Computed lattice parameter c, lattice parameter b and isotopically pure lattice thermal conductivity at 300 K of selected crystals of space group Amm2

For each of 8 crystals of space group Amm2, the table records the lattice parameter c, lattice parameter b and isotopically pure lattice thermal conductivity at 300 K as calculated with r2SCAN in the unnamed plane-wave code.

<table>
<tr><th>crystal</th><th>c (Å)</th><th>b (Å)</th><th>lattice thermal conductivity at 300 K, single isotopes (W/(m K))</th></tr>
<tr><td>In4SbAs3</td><td>12.4471</td><td>8.82</td><td>13.5</td></tr>
<tr><td>Al2In2SbP3</td><td>11.7415</td><td>8.24</td><td>20.5</td></tr>
<tr><td>Al4SbAs3</td><td>11.5910</td><td>8.22</td><td>50.0</td></tr>
<tr><td>Ga4SbAs3</td><td>11.5476</td><td>8.19</td><td>25.8</td></tr>
<tr><td>Ga3AlAs4</td><td>11.3338</td><td>8.02</td><td>35.6</td></tr>
<tr><td>Si7Sn</td><td>11.1882</td><td>7.90</td><td>55.1</td></tr>
<tr><td>AlGa3P4</td><td>10.9145</td><td>7.72</td><td>53.7</td></tr>
<tr><td>Al3InN4</td><td>9.0776</td><td>6.42</td><td>83.3</td></tr>
</table>

No crystal in the table exceeds the isotopically pure lattice thermal conductivity at 300 K of Al3InN4, which is 83.3 W/(m K), and none falls below that of In4SbAs3, which is 13.5 W/(m K). A larger lattice parameter c generally goes with a lower isotopically pure lattice thermal conductivity at 300 K in this table, with some exceptions. One exception is Al4SbAs3: its lattice parameter c of 11.5910 Å is larger than the 11.5476 Å of Ga4SbAs3, but its isotopically pure lattice thermal conductivity at 300 K, 50.0 W/(m K), is higher than that of Ga4SbAs3, 25.8 W/(m K). Among the entries, 4 crystals contain antimony. Their mean isotopically pure lattice thermal conductivity at 300 K is 27.4 W/(m K), while that of the others is 56.9 W/(m K).